Using CP2K with rev-vdW-DF2, I calculated the effective hole mass, band gap and mean nearest-neighbour distance of 10 crystals of four elements, and these are the values. I list the mean atomic mass for reference. It comes from the formula, not from the calculations.

| crystal | structure | hole mass (mₑ) | band gap (eV) | mean atomic mass (u) | mean nearest-neighbour distance (Å) |
|---|---|---|---|---|---|
| AlB2PN2 | I-4m2 | 0.4 | 1.2 | 17.9 | 1.7801 |
| Cd2Pb2SeS3 | P3m1 | 0.9 | 1.1 | 101.8 | 2.6940 |
| K2CuAsCl6 | Fm-3m | 0.4 | 0.4 | 42.9 | 2.6789 |
| ScGe2SbS5 | P3m1 | 0.8 | 0.7 | 52.5 | 2.6377 |
| GeSnTeSe | Pmn2_1 | 0.2 | 0.4 | 99.5 | 2.7824 |
| Li2Ga2Se3S | C2 | 0.5 | 2.0 | 52.8 | 2.3966 |
| ZrPtSe2S2 | P2/m | 0.5 | 0.4 | 84.7 | 2.5108 |
| YAlGaN3 | P2_1 | 1.4 | 2.4 | 37.9 | 1.9677 |
| GeBi2Sb2Te7 | P3m1 | 0.1 | 0.3 | 135.6 | 3.0892 |
| LaZrNO2 | I2_12_12_1 | 1.2 | 2.2 | 55.2 | 2.1913 |

In general, where the mean nearest-neighbour distance is larger, the band gap tends to be smaller. Cd2Pb2SeS3 and ZrPtSe2S2 go against this. Cd2Pb2SeS3 has the larger mean nearest-neighbour distance of the two (2.6940 Å against 2.5108 Å), but its band gap of 1.1 eV is larger than the 0.4 eV of ZrPtSe2S2.